The table lists 11 crystals that contain yttrium. For each, it gives the band gap and mean nearest-neighbour distance. All values were calculated with r2SCAN in VASP.

```
crystal               band gap (eV)  mean nearest-neighbour distance (Å)
YAsO4 (I4_1/a)                 4.76                                 1.81
YPdGe (half-Heusler)           0.00                                 2.77
YAl3Ni (Pnma)                  0.00                                 2.52
YScO3 (P3m1)                   4.11                                 2.17
Y4AsPSe3 (P-6m2)               0.00                                 2.82
YHO2 (P2_1/m)                  4.73                                 1.62
YNbZn2O6 (Cc)                  3.50                                 1.96
YTaSi2 (Pmc2_1)                0.00                                 2.58
Y3GaIn2N6 (P4mm)               0.87                                 2.23
YC2 (P6/mmm)                   0.00                                 2.11
Na3YMgSe4 (P-43m)              2.75                                 2.73
```

- Y4AsPSe3 has the largest mean nearest-neighbour distance in the table, at 2.82 Å. YHO2 has the smallest, at 1.62 Å.
- The mean nearest-neighbour distance and the band gap tend to move in opposite directions. A larger mean nearest-neighbour distance usually comes with a smaller band gap.
- An exception is Na3YMgSe4 compared with YC2. Its mean nearest-neighbour distance is larger: 2.73 Å versus 2.11 Å. Its band gap is larger: 2.75 eV versus 0.00 eV.
- A similar mean nearest-neighbour distance does not mean a similar band gap. YPdGe has 2.77 Å and Na3YMgSe4 has 2.73 Å. Yet their band gap values are 0.00 eV and 2.75 eV.